This table gives volume per atom, minimum direct gap and formation energy for 7 crystals that contain mercury. The values are not measured. They were calculated with LDA, using CP2K 2026.2.

```
crystal     structure  volume per atom (Å³)  minimum direct gap (eV)  formation energy (eV/atom)
MgCd2HgSe4      I-42m                 27.27                    0.474                      −0.599
Cd5HgS6          P3m1                 24.49                    0.477                      −0.600
In2HgTe4          I-4                 33.77                    0.505                      −0.286
CaHgSO         P6_3mc                 18.95                    0.691                      −1.610
Zn3HgSeS3        P3m1                 20.87                    0.738                      −0.684
Al2HgTe4          I-4                 30.93                    1.384                      −0.393
HgAl2Se4          I-4                 24.53                    1.539                      −0.704
```

The largest volume per atom in the table belongs to In2HgTe4 (33.77 Å³), and the smallest to CaHgSO (18.95 Å³). The table shows a tendency for the volume per atom to increase with the formation energy. Some crystals do not fit this tendency. The tendency does not hold for Cd5HgS6 and HgAl2Se4. For Cd5HgS6, the formation energy is −0.600 eV/atom and the volume per atom is 24.49 Å³. For HgAl2Se4, they are −0.704 eV/atom and 24.53 Å³. So Cd5HgS6 has the higher formation energy but the smaller volume per atom. For the 3 crystals that contain sulfur, the mean volume per atom is 21.44 Å³, compared with 29.12 Å³ for the others. Keep in mind that a calculated crystal is not necessarily one that can be made. Some of the crystals here exist only on paper.